**Properties of crystals that contain lead: formation energy and elastic constant C33**

For each of 10 crystals that contain lead, the table records the formation energy and elastic constant C33 as calculated with MACE-MPA-0 in MACE 0.3.16.

| crystal | formation energy (eV/atom) | C33 (GPa) |
|---|---|---|
| HgPb3Se4 (R-3m) | -0.44 | 66 |
| CdPbS2 (P4/mmm) | -0.46 | 104 |
| Ge9Pb (R3m) | 0.08 | 116 |
| BaAl2SiPb (P3m1) | -0.17 | 53 |
| PbAs2O6 (P-31m) | -1.45 | 136 |
| TaAlPb2O6 (P4/mmm) | -2.35 | 249 |
| Sc2SnPbO6 (R3) | -2.56 | 186 |
| HfSi3PbO9 (P-6c2) | -2.92 | 185 |
| SnPbCl4 (R-3m) | -1.19 | 47 |
| SrMnPbBi (I4/mmm) | -0.17 | 42 |

There is a general tendency for the formation energy to be lower in crystals with a higher elastic constant C33. One exception is Ge9Pb: its elastic constant C33 of 116 GPa is higher than the 47 GPa of SnPbCl4, but its formation energy, 0.08 eV/atom, is higher than that of SnPbCl4, -1.19 eV/atom.

The 4 crystals that contain oxygen have a mean formation energy of -2.32 eV/atom, against -0.39 eV/atom for the others. The formation energy ranges from -2.92 eV/atom for HfSi3PbO9 to 0.08 eV/atom for Ge9Pb.